For this report, the minimum optical phonon frequency, mean nearest-neighbour distance and maximum zone-centre phonon frequency without LO shift of 6 crystals that contain magnesium were calculated with MEAM using LAMMPS 22 Jul 2025, and the results are collected in the following table. While the other values come from the calculations, the mean atomic mass is fixed by the formula of each crystal.

| crystal | structure | min. optical phonon at Γ (cm⁻¹) | mean nearest-neighbour distance (Å) | mean atomic mass (u) | max. phonon at Γ, no LO shift (cm⁻¹) |
|---|---|---|---|---|---|
| LiMg7 | P-6m2 | 107 | 3.1211 | 22.13 | 245.67 |
| Li2Mg | cubic Laves | -35 | 2.9564 | 12.73 | 415.16 |
| MgAl2 | cubic Laves | 128 | 2.8764 | 26.09 | 413.01 |
| MgAl3 | Cmmm | 134 | 2.9447 | 26.31 | 330.21 |
| Li4Mg | C2/m | 182 | 2.9534 | 10.41 | 485.30 |
| MgAl7 | R-3m | 59 | 2.8551 | 26.65 | 322.38 |

The mean atomic mass and the mean nearest-neighbour distance appear to be inversely linked, since a higher mean atomic mass generally comes with a smaller mean nearest-neighbour distance in this set. Not all crystals fit this pattern, as the case of LiMg7 and Li4Mg shows: the mean atomic mass of LiMg7 is higher (22.13 u against 10.41 u), while its mean nearest-neighbour distance is larger (3.1211 Å against 2.9534 Å).

The negative numbers in the phonon table should be read as imaginary frequencies. Where they appear, the structure is not stable in the form we calculated.